**Computed density of states near the Fermi level and Fermi velocity of elemental crystals**

For 13 elemental crystals, the table gives the density of states near the Fermi level and Fermi velocity calculated with LDA+SOC in FLEUR. All calculations start from structures relaxed with PBEsol.

```
crystal,structure,DOS within 0.2 eV of the Fermi level (states/eV per atom),mean Fermi velocity (×10⁵ m/s)
Ag,P6_3/mmc,0.27,13.6
Ag,fcc,0.27,14.1
Au,P6_3/mmc,0.30,12.3
Cu,hcp,0.33,9.6
Al,fcc,0.41,14.2
In,fcc,0.42,15.0
Pb,fcc,0.51,13.3
Sn,I4/mmm,0.53,14.9
Tl,fcc,0.56,10.8
Os,hcp,0.61,7.6
Ru,hcp,0.80,6.6
Ta,bcc,1.38,5.9
Nb,bcc,1.49,5.7
```

With 15.0 ×10⁵ m/s, In has the highest Fermi velocity listed, while Nb has the lowest at 5.7 ×10⁵ m/s. Where the density of states near the Fermi level is higher, the Fermi velocity tends to be lower. Against the tendency, Sn has a higher density of states near the Fermi level than Au (0.53 states/eV per atom against 0.30 states/eV per atom) and still a Fermi velocity that is higher, 14.9 ×10⁵ m/s against 12.3 ×10⁵ m/s.